# Crystals with the zinc-blende structure and their calculated band gap, volume per atom and density

In the table below are the band gap, volume per atom and density of 11 crystals with the zinc-blende structure. These values were not taken from elsewhere but calculated by us with RPBE+D3 in VASP 6.6.1. We list the mean atomic mass only for reference, since it follows from the chemical formula and not from the calculations.

```
crystal  band gap (eV)  volume per atom (Å³)  density (g/cm³)  mean atomic mass (u)
HgS               0.00                26.326             7.34                116.33
AuBr              0.00                30.269             7.59                138.44
HgSe              0.00                30.157             7.70                139.78
InN               0.00                16.131             6.63                 64.41
InAs              0.00                29.333             5.37                 94.87
GaBi              0.00                33.061             7.00                139.35
InP               0.61                26.248             4.61                 72.90
CuBr              0.65                22.520             5.29                 71.72
AlAs              1.55                23.160             3.65                 50.95
AlP               1.68                20.556             2.34                 28.98
LiBr              5.32                24.936             2.89                 43.42
```

The table suggests that a higher mean atomic mass goes, more often than not, with a larger volume per atom. The comparison between InN and LiBr runs the other way. Although the mean atomic mass of InN is higher, at 64.41 u against 43.42 u, its volume per atom is smaller, at 16.131 Å³ against 24.936 Å³. The values InN 16.131 Å³, InP 26.248 Å³, InAs 29.333 Å³ show the volume per atom rising with every step down the group of the one element that changes. The largest volume per atom in the table belongs to GaBi (33.061 Å³), and the smallest to InN (16.131 Å³).